The table below lists the surface energy and mean nearest-neighbour distance of 11 films that contain titanium, all calculated with PET-OMat-S in UPET.

```
crystal,crystal structure,film,surface energy (J/m²),mean nearest-neighbour distance (Å)
Ti4Al2CN(10-10),P-3m1,5.2 Å,2.27,2.22
TiNbRu2(110),P4/mmm,8.7 Å,2.26,2.64
ZrTiN(100),Pmn2_1,7.9 Å,2.08,2.06
TiMo(010),Cmmm,6.9 Å,1.99,2.67
HfTiSi2(010),P2_1/m,3.7 Å,1.87,2.54
TiCu(110),P4/nmm,8.8 Å,1.84,2.56
TiSiC2(11-20),P6_3mc,6.3 Å,1.68,1.87
TiGe2(010),Immm,7.0 Å,1.39,2.73
TiZn2Pd(110),P4/mmm,8.5 Å,1.25,2.64
TiO2(100),rutile,9.2 Å,0.59,1.85
TiTe2(001),Fd-3m,5.4 Å,0.27,2.66
```

Sorting the crystals by mean nearest-neighbour distance reveals no consistent pattern in their surface energy. Little separates TiSiC2(11-20) and TiO2(100) in mean nearest-neighbour distance (1.87 Å and 1.85 Å), but their surface energy clearly differs, at 1.68 J/m² and 0.59 J/m² respectively.